**Calculated electron affinity, surface energy and minimum direct gap for films that contain fluorine**

For 6 films that contain fluorine, the electron affinity, surface energy and minimum direct gap were calculated with AM05, using SIESTA 5.4.2. The results are collected in the table that follows.

| crystal | crystal structure | film | electron affinity (eV) | surface energy (J/m²) | minimum direct gap (eV) |
|---|---|---|---|---|---|
| SrZnNF(100) | P4/nmm | 3.7 Å | 1.82 | 0.850 | 1.16 |
| ZrNF(110) | half-Heusler | 7.3 Å | 1.89 | 0.765 | 3.35 |
| MgF2(110) | rutile | 13.1 Å | 2.81 | 0.669 | 5.80 |
| BaIF(100) | P4/nmm | 13.8 Å | 0.74 | 0.341 | 4.19 |
| PbF2(001) | Pnma | 3.9 Å | 2.17 | 0.232 | 4.62 |
| Li2ClF(110) | P4/mmm | 21.2 Å | 0.80 | -0.224 | 6.58 |

The spread in surface energy is bounded by Li2ClF(110), at -0.224 J/m², and SrZnNF(100), at 0.850 J/m². Crystals with a higher surface energy tend, on the whole, to have a smaller minimum direct gap. One departure from the rule concerns MgF2(110) and BaIF(100). Although MgF2(110) has the higher surface energy (0.669 J/m², compared with 0.341 J/m²), its minimum direct gap of 5.80 eV is larger than the 4.19 eV of BaIF(100).